### Band gap, surface energy, work function and mean nearest-neighbour distance in a set of films with (11-20) faces that contain tellurium

Using PBE in VASP 6.6.1, the band gap, surface energy, work function and mean nearest-neighbour distance were calculated for 10 films with (11-20) faces that contain tellurium, and these values make up the table below.

```json
[
  {"crystal": "Bi4Te3(11-20)", "crystal structure": "R-3m", "film": "11.1 Å", "band gap (eV)": 0.00, "surface energy (J/m²)": 0.4, "work function (eV)": 4.240, "mean nearest-neighbour distance (Å)": 3.0278},
  {"crystal": "InPbTe2(11-20)", "crystal structure": "R-3m", "film": "6.8 Å", "band gap (eV)": 0.00, "surface energy (J/m²)": 0.3, "work function (eV)": 4.563, "mean nearest-neighbour distance (Å)": 3.0916},
  {"crystal": "NiTe2(11-20)", "crystal structure": "CdI2 type", "film": "5.8 Å", "band gap (eV)": 0.00, "surface energy (J/m²)": 0.5, "work function (eV)": 4.715, "mean nearest-neighbour distance (Å)": 2.5073},
  {"crystal": "PdTeSe(11-20)", "crystal structure": "P3m1", "film": "7.8 Å", "band gap (eV)": 0.00, "surface energy (J/m²)": 0.6, "work function (eV)": 4.675, "mean nearest-neighbour distance (Å)": 2.5853},
  {"crystal": "Fe2TeSe(11-20)", "crystal structure": "P-6m2", "film": "8.0 Å", "band gap (eV)": 0.00, "surface energy (J/m²)": 0.5, "work function (eV)": 4.892, "mean nearest-neighbour distance (Å)": 2.4853},
  {"crystal": "Ni2SbTe2(11-20)", "crystal structure": "P6_3/mmc", "film": "5.8 Å", "band gap (eV)": 0.00, "surface energy (J/m²)": 0.7, "work function (eV)": 4.815, "mean nearest-neighbour distance (Å)": 2.5124},
  {"crystal": "AuSbTe2(11-20)", "crystal structure": "R3m", "film": "6.2 Å", "band gap (eV)": 0.00, "surface energy (J/m²)": 0.3, "work function (eV)": 4.673, "mean nearest-neighbour distance (Å)": 2.8002},
  {"crystal": "Pb2TeS(11-20)", "crystal structure": "R-3m", "film": "6.7 Å", "band gap (eV)": 0.00, "surface energy (J/m²)": 0.5, "work function (eV)": 4.409, "mean nearest-neighbour distance (Å)": 2.9678},
  {"crystal": "PtTeS(11-20)", "crystal structure": "P3m1", "film": "5.8 Å", "band gap (eV)": 0.00, "surface energy (J/m²)": 0.7, "work function (eV)": 5.192, "mean nearest-neighbour distance (Å)": 2.4545},
  {"crystal": "IrTe2(11-20)", "crystal structure": "CdI2 type", "film": "9.8 Å", "band gap (eV)": 0.00, "surface energy (J/m²)": 0.8, "work function (eV)": 4.835, "mean nearest-neighbour distance (Å)": 2.6039}
]
```

Crystals with a higher surface energy tend to have a larger work function as well, although this is a general tendency and not a strict rule. One exception can be seen when comparing PdTeSe(11-20) with Fe2TeSe(11-20). Although PdTeSe(11-20) has the higher surface energy (0.6 J/m² against 0.5 J/m²), its work function of 4.675 eV is smaller than that of Fe2TeSe(11-20), which is 4.892 eV.